### Calculated substitution energy and change in volume per atom of point defects in crystals that contain barium

The table below lists the substitution energy and change in volume per atom of 13 point defects in crystals that contain barium, calculated with PBE in GPAW.

| crystal | crystal structure | defect | substitution energy (eV) | change in volume (%) |
|---|---|---|---|---|
| BaGa2H2 | P-3m1 | F-doped, cell of 30 atoms | -3.9 | 1.94 |
| BaTiO3 | P4mm | F-doped, −2.4% biaxial strain in the (001) plane, cell of 30 atoms | -0.2 | -5.03 |
| BaNaP6 | Cm | Hf-doped, cell of 32 atoms | -0.2 | 0.20 |
| BaNa2Si4 | Ima2 | Ca-doped, cell of 28 atoms | -0.1 | -1.11 |
| BaSrAl8 | C2/m | In-doped, cell of 30 atoms | 0.0 | 1.31 |
| BaSi2 | P4_132 | Sn-doped, cell of 24 atoms | 0.0 | 2.72 |
| BaCaSi4 | P2/m | Y-doped, cell of 24 atoms | 0.1 | -3.73 |
| BaFeF4 | Cmc2_1 | Cu-doped, cell of 24 atoms | 0.2 | 1.14 |
| BaCu2Se2 | I4/mmm | Cl-doped, cell of 25 atoms | 0.3 | 4.31 |
| BaCd2TeC | P3m1 | I-doped, cell of 30 atoms | 0.3 | 1.83 |
| BaCuRuAs2 | I-4m2 | Ca-doped, cell of 25 atoms | 0.6 | -2.31 |
| Ba2AgSi3 | Fddd | In-doped, cell of 24 atoms | 0.6 | 2.47 |
| BaHfAl4 | F-43m | Ta-doped, cell of 24 atoms | 1.4 | -1.13 |

Sorting by substitution energy does not bring the change in volume per atom into any recognisable order. At 4.31 %, the change in volume per atom of Cl-doped BaCu2Se2 is the largest in the set. At the other end, F-doped BaTiO3 has a change in volume per atom of -5.03 %.